# Results for crystals of space group P6/mmm: density, Fermi velocity, mean nearest-neighbour distance and net spin moment per atom

This table covers 6 crystals of space group P6/mmm. Their density, Fermi velocity, mean nearest-neighbour distance and net spin moment per atom come from PBEsol calculations run in VASP 6.6.1.

```
crystal  density (g/cm³)  mean Fermi velocity (×10⁵ m/s)  mean nearest-neighbour distance (Å)  net moment per atom (μB)
ErGa2              8.735                           1.629                                2.705                     0.827
EuGa2              7.459                           2.591                                2.747                     2.346
CeGa2              7.305                           1.083                                2.688                     0.167
ErP2               7.152                           1.510                                2.571                     0.790
FeB2               6.077                           3.367                                1.900                     0.210
CrP2               5.033                           3.814                                2.437                     0.682
```

- Crystals with a larger net spin moment per atom mostly have a larger mean nearest-neighbour distance as well.
- CrP2 and CeGa2 run against this tendency: CrP2 has the larger net spin moment per atom (0.682 μB against 0.167 μB), yet its mean nearest-neighbour distance is smaller, 2.437 Å against 2.688 Å.
- EuGa2 has the largest net spin moment per atom, 2.346 μB, while CeGa2 has the smallest, 0.167 μB.